For 8 crystals that contain boron, the density of states near the Fermi level, density and volume per atom were calculated with PBE using GPAW, and the results are collected in the table below.

| crystal | structure | DOS within 0.2 eV of the Fermi level (states/eV per atom) | density (g/cm³) | volume per atom (Å³) |
|---|---|---|---|---|
| GaBSb2 | R3m | 0.06 | 5.64 | 23.837 |
| InBSbN | R3m | 0.13 | 6.15 | 17.639 |
| AgB3P3 | Pm | 0.18 | 3.26 | 16.974 |
| ScVB4 | Pmmm | 0.20 | 4.37 | 8.816 |
| TaAlB4 | Pmmm | 0.21 | 7.84 | 8.867 |
| LuNi2B2C | I4/mmm | 0.50 | 8.51 | 10.602 |
| MnB | Pnma | 0.52 | 6.51 | 8.379 |
| LuOs3B2 | P6/mmm | 0.52 | 16.00 | 13.272 |

At 23.837 Å³, the volume per atom of GaBSb2 exceeds that of every other entry, and at 8.379 Å³, the volume per atom of MnB is below all the rest. On balance, a larger volume per atom goes with a lower density of states near the Fermi level in this set. An exception is LuOs3B2 compared with ScVB4: although the volume per atom of LuOs3B2 is larger (13.272 Å³ against 8.816 Å³), its density of states near the Fermi level is higher (0.52 states/eV per atom against 0.20 states/eV per atom).